**Iodine-doped crystals that contain tellurium: maximum gap near the Fermi level, change in volume per atom, distance to the site's neighbours and substitution energy**

For 7 iodine-doped crystals that contain tellurium, the table gives the maximum gap near the Fermi level, change in volume per atom, distance to the site's neighbours and substitution energy. The calculations used r2SCAN+rVV10 as implemented in the unnamed plane-wave code.

| crystal | crystal structure | defect | max. gap near the Fermi level (eV) | change in volume (%) | mean distance to neighbours (Å) | substitution energy (eV) |
|---|---|---|---|---|---|---|
| GeSb2Te4 | R3m | I-doped, cell of 28 atoms | 0.3 | 1.19 | 3.194 | 0.158 |
| GeAs2Te4 | R-3m | I-doped, cell of 28 atoms | 0.4 | 2.02 | 3.115 | 0.121 |
| Ge4SnTe4Se | R3m | I-doped, cell of 30 atoms | 0.5 | -0.08 | 3.075 | 0.516 |
| Ge4TeSeS2 | Pm | I-doped, cell of 32 atoms | 0.5 | -0.74 | 2.996 | 0.468 |
| SnSb2Te4 | R-3m | I-doped, cell of 28 atoms | 0.5 | 1.23 | 3.217 | 0.156 |
| Mo3TeSeS4 | Cm | I-doped, cell of 45 atoms | 0.9 | 2.59 | 2.729 | 2.319 |
| Ga2TeS2 | I4_1md | I-doped, cell of 30 atoms | 2.0 | 1.65 | 2.665 | 1.076 |

Of all entries, I-doped Ga2TeS2 has the largest maximum gap near the Fermi level (2.0 eV). I-doped GeSb2Te4 has the smallest (0.3 eV). There is a tendency for the distance to the site's neighbours to decrease as the maximum gap near the Fermi level increases.

An exception is I-doped SnSb2Te4. Its maximum gap near the Fermi level is larger than that of I-doped GeAs2Te4 (0.5 eV against 0.4 eV), but its distance to the site's neighbours is larger: 3.217 Å against 3.115 Å. Crystals that contain sulfur (3 of them) have a mean maximum gap near the Fermi level of 1.1 eV, compared with 0.4 eV for the others.